**Computed density of states near the Fermi level and work function for films that contain palladium**

This report covers 11 films that contain palladium. Their density of states near the Fermi level and work function were obtained from PBE calculations carried out in Quantum ESPRESSO 7.5 and are given in the following table.

```json
[
  {"crystal": "Au2Pd7(110)", "crystal structure": "–", "film": "12 Å, Au at the surface", "DOS within 0.2 eV of the Fermi level (states/eV per atom)": 1.72, "work function (eV)": 5.20},
  {"crystal": "PdPtSi2(010)", "crystal structure": "P2_1/m", "film": "3.6 Å", "DOS within 0.2 eV of the Fermi level (states/eV per atom)": 0.62, "work function (eV)": 4.96},
  {"crystal": "ZnPd3(0001)", "crystal structure": "P6_3/mmc", "film": "6.8 Å", "DOS within 0.2 eV of the Fermi level (states/eV per atom)": 1.12, "work function (eV)": 4.95},
  {"crystal": "Pd2Ir2SiGe(11-20)", "crystal structure": "P3m1", "film": "6.2 Å", "DOS within 0.2 eV of the Fermi level (states/eV per atom)": 0.52, "work function (eV)": 4.77},
  {"crystal": "NiPdSi2(100)", "crystal structure": "Pmn2_1", "film": "8.5 Å", "DOS within 0.2 eV of the Fermi level (states/eV per atom)": 0.42, "work function (eV)": 4.70},
  {"crystal": "FePd(11-20)", "crystal structure": "R-3m", "film": "4.1 Å", "DOS within 0.2 eV of the Fermi level (states/eV per atom)": 1.04, "work function (eV)": 4.51},
  {"crystal": "Al2Pd3Ge(001)", "crystal structure": "–", "film": "7 Å, Ge at the surface", "DOS within 0.2 eV of the Fermi level (states/eV per atom)": 0.33, "work function (eV)": 4.43},
  {"crystal": "HfPd2(110)", "crystal structure": "–", "film": "10 Å, Pd at the surface", "DOS within 0.2 eV of the Fermi level (states/eV per atom)": 0.55, "work function (eV)": 4.30},
  {"crystal": "In3Pd2(0001)", "crystal structure": "P-3m1", "film": "5.6 Å", "DOS within 0.2 eV of the Fermi level (states/eV per atom)": 0.51, "work function (eV)": 4.25},
  {"crystal": "AlPd4Si3(100)", "crystal structure": "–", "film": "11 Å, Al at the surface", "DOS within 0.2 eV of the Fermi level (states/eV per atom)": 0.47, "work function (eV)": 4.23},
  {"crystal": "YPd2Sb2(100)", "crystal structure": "P4/nmm", "film": "8.9 Å", "DOS within 0.2 eV of the Fermi level (states/eV per atom)": 0.39, "work function (eV)": 4.08}
]
```

On the whole, work function and density of states near the Fermi level move in the same direction across the table, although individual crystals depart from this. This does not hold for NiPdSi2(100) and HfPd2(110). The work function is 4.70 eV for NiPdSi2(100) and 4.30 eV for HfPd2(110), while the density of states near the Fermi level is 0.42 states/eV per atom and 0.55 states/eV per atom, so the density of states near the Fermi level of NiPdSi2(100) is lower. The tendency is not followed by Al2Pd3Ge(001) and AlPd4Si3(100) either. For Al2Pd3Ge(001) the work function is 4.43 eV and for AlPd4Si3(100) it is 4.23 eV, so that Al2Pd3Ge(001) has the larger work function. Its density of states near the Fermi level, however, is lower: 0.33 states/eV per atom for Al2Pd3Ge(001) against 0.47 states/eV per atom for AlPd4Si3(100). The largest work function in the table belongs to Au2Pd7(110) (5.20 eV), the smallest to YPd2Sb2(100) (4.08 eV).